HSEsol calculations in the unnamed code give the ionisation energy, minimum direct gap and electron affinity shown below for 6 films that contain oxygen. These calculations use structures relaxed with HSE06.

```
crystal           crystal structure    film  ionisation energy (eV)  minimum direct gap (eV)  electron affinity (eV)
YTaO4(110)                     C2/c   4.7 Å                    7.42                     5.86                     1.6
ZrGe2O6(11-20)                P-31m   9.8 Å                    8.72                     5.37                     3.4
ScHfTaO6(100)                P4_2nm   7.2 Å                    8.77                     5.12                     3.8
ZnGeO3(10-11)                   R-3  12.4 Å                    8.23                     3.54                     4.7
Sr2ScBiO6(11-20)                R-3  11.6 Å                    6.96                     2.86                     4.1
SnPb3O6(11-20)                  R-3  11.9 Å                    5.83                     1.92                     3.9
```

Crystals whose electron affinity is larger tend to have a smaller minimum direct gap. This does not hold for ZnGeO3(10-11) and SnPb3O6(11-20). Although ZnGeO3(10-11) has the larger electron affinity (4.7 eV against 3.9 eV), its minimum direct gap of 3.54 eV is larger than the 1.92 eV of SnPb3O6(11-20). The largest minimum direct gap belongs to YTaO4(110) (5.86 eV), the smallest to SnPb3O6(11-20) (1.92 eV).